**Films with (10-10) faces that contain oxygen: ionisation energy, electron affinity, band gap and mean nearest-neighbour distance**

For 12 films with (10-10) faces that contain oxygen, the following table gives the ionisation energy, electron affinity, band gap and mean nearest-neighbour distance as calculated with PBE in VASP.

| crystal | crystal structure | film | ionisation energy (eV) | electron affinity (eV) | band gap (eV) | mean nearest-neighbour distance (Å) |
|---|---|---|---|---|---|---|
| Zn3Te2O(10-10) | – | 11 Å, O at the surface | 5.132 | 4.540 | 0.593 | 2.34 |
| NaInO2(10-10) | R-3m | 5.7 Å | 5.735 | 5.049 | 0.686 | 2.14 |
| Zn3S2O(10-10) | – | 10 Å, O at the surface | 5.677 | 4.072 | 1.605 | 2.14 |
| Zn3CdO4(10-10) | – | 11 Å, Cd at the surface | 5.001 | 4.632 | 0.370 | 2.00 |
| MgO(10-10) | P6_3/mmc | 9.1 Å | 5.266 | 2.254 | 3.013 | 2.00 |
| MgNiO2(10-10) | R-3m | 3.5 Å | 4.875 | 4.313 | 0.562 | 1.99 |
| Mg5ZnO6(10-10) | P31m | 14.9 Å | 5.541 | 2.806 | 2.735 | 1.96 |
| ZnO(10-10) | – | 11 Å, Zn at the surface | 5.822 | 4.928 | 0.894 | 1.95 |
| MgZn5O6(10-10) | P31m | 4.9 Å | 6.149 | 4.272 | 1.878 | 1.92 |
| HfGeO4(10-10) | P6_3mc | 5.2 Å | 5.692 | 4.652 | 1.040 | 1.78 |
| Li3Al2GaO6(10-10) | P31m | 9.3 Å | 5.892 | 3.869 | 2.023 | 1.78 |
| SiO2(10-10) | R32 | 9.3 Å | 7.895 | 4.128 | 3.767 | 1.62 |

Looking down the electron affinity column, the largest value belongs to NaInO2(10-10) (5.049 eV) and the smallest to MgO(10-10) (2.254 eV). As a rule of thumb, the band gap tends to be smaller where the electron affinity is larger. There are exceptions. Not every crystal fits, though. NaInO2(10-10) has a larger electron affinity than Zn3CdO4(10-10) (5.049 eV against 4.632 eV), yet a larger band gap (0.686 eV against 0.370 eV). ZnO(10-10) is a further exception. Its electron affinity is larger than that of MgNiO2(10-10) (4.928 eV against 4.313 eV), yet its band gap is larger than that of MgNiO2(10-10) (0.894 eV against 0.562 eV). If we split the table, the 4 crystals that contain magnesium come to a mean electron affinity of 3.411 eV, against 4.484 eV for all others.